For 11 crystals that contain boron, the density and mean nearest-neighbour distance were computed with PET-OMAD-S in UPET 0.3.1, and the results appear in the table. Unlike the other columns, the mean atomic mass required no calculation beyond the formula.

\begin{tabular}{lrrrr}
\hline
crystal & structure & density (g/cm³) & mean atomic mass (u) & mean nearest-neighbour distance (Å) \\
\hline
In4BSb4As & R3m & 5.7 & 103.21 & 2.604 \\
Al3BSb4 & Pmm2 & 4.6 & 72.35 & 2.536 \\
In2BP3 & Imm2 & 4.6 & 55.56 & 2.174 \\
Ti6Ga2B & P-62m & 5.4 & 48.61 & 2.508 \\
AlBAs2 & P3m1 & 4.3 & 46.91 & 2.186 \\
BAs & rock salt & 6.0 & 42.87 & 2.286 \\
Cr5B3 & I4/mcm & 6.8 & 36.55 & 2.073 \\
VB & rock salt & 5.3 & 30.88 & 2.125 \\
Al3In2B3N8 & Pm & 4.9 & 28.44 & 1.726 \\
ScBN2 & R3 & 3.0 & 20.95 & 1.611 \\
AlB2N3 & Cm & 2.9 & 15.10 & 1.537 \\
\hline
\end{tabular}

The mean nearest-neighbour distance and the mean atomic mass tended to go up together in this table. The tendency did not hold for BAs and In2BP3. Although BAs had the larger mean nearest-neighbour distance, 2.286 Å against 2.174 Å, its mean atomic mass was lower (42.87 u against 55.56 u). No crystal in the table exceeded the mean nearest-neighbour distance of In4BSb4As, which came to 2.604 Å, and none fell below the 1.537 Å of AlB2N3.